Computed values for films with (110) faces that contain cobalt: mean nearest-neighbour distance and surface energy

Here we have 9 films with (110) faces that contain cobalt. For each one the table gives the mean nearest-neighbour distance and surface energy. These are calculated values, from EAM runs in LAMMPS.

| crystal | crystal structure | film | mean nearest-neighbour distance (Å) | surface energy (J/m²) |
|---|---|---|---|---|
| FeCo(110) | CsCl type | 8.0 Å | 2.4322 | 1.75 |
| CoNiPt2(110) | Pmmm | 6.5 Å | 2.5498 | 2.38 |
| AlCo(110) | CsCl type | 5.9 Å | 2.3929 | 2.83 |
| CoNi2Cu(110) | P4mm | 7.1 Å | 2.4842 | 1.83 |
| Ta8Co(110) | I4/mmm | 6.8 Å | 2.7343 | 2.06 |
| Co(110) | fcc | 3.7 Å | 2.4966 | 3.50 |
| CoPt(110) | P4/mmm | 7.5 Å | 2.5800 | 2.55 |
| Fe5Co4Ni(110) | P4/mmm | 7.9 Å | 2.4327 | 1.72 |
| CoCu2Ag(110) | P4/mmm | 3.8 Å | 2.5133 | 1.47 |

For Co(110) the surface energy is 3.50 J/m². No crystal in the table goes above that. For CoCu2Ag(110) it is 1.47 J/m², and none goes below. Look at the surface energy and mean nearest-neighbour distance columns side by side. No clear trend appears in this set.